**Band gap on the k-point mesh and net spin moment per atom computed for a set of crystals of four elements**

The table lists the band gap on the k-point mesh and net spin moment per atom of 18 crystals of four elements, calculated with PBE+U in VASP. Zero stands for any gap under 0.1 eV. Whether all of these crystals can be made is not shown by the calculations. Some exist only on paper.

| crystal | structure | gap on the k-point mesh (eV) | net moment per atom (μB) |
|---|---|---|---|
| Ba5Ti4CrO15 | Cmmm | 0.0 | 0.088 |
| La4CoCuO8 | Cmmm | 0.0 | 0.226 |
| CsVCdF6 | Imma | 2.6 | 0.000 |
| RbGaCoF6 | Imma | 3.2 | 0.000 |
| NaSrCoF6 | P1 | 2.1 | 0.444 |
| Mn2CdGeO5 | P4/nmm | 1.1 | 0.000 |
| LiMnGaF6 | P321 | 3.7 | 0.556 |
| Li4Mn3Cr3O12 | F222 | 0.0 | 0.864 |
| Na2GdAgI6 | R3 | 2.6 | 0.700 |
| Sr2MnAs2O9 | C2/c | 0.2 | 0.214 |
| Li3V8ZnO16 | P-4m2 | 0.0 | 0.000 |
| NaMnBe3F9 | P-6c2 | 5.0 | 0.357 |
| HfMn2CrO6 | Pmm2 | 1.0 | 0.000 |
| Eu2Al2GaGe4 | Cmce | 0.0 | 1.555 |
| AlNiCuF6 | P321 | 0.4 | 0.222 |
| SrYFe2O5 | I4/mmm | 1.5 | 0.000 |
| Rb4CaNi3F12 | R-3m | 5.8 | 0.300 |
| K2CaV4O12 | P4/mmm | 2.6 | 0.000 |

Sorting by the band gap on the k-point mesh gives no clear order in the net spin moment per atom. The mean net spin moment per atom is 0.704 μB for the 3 crystals that contain gallium and 0.228 μB for the others.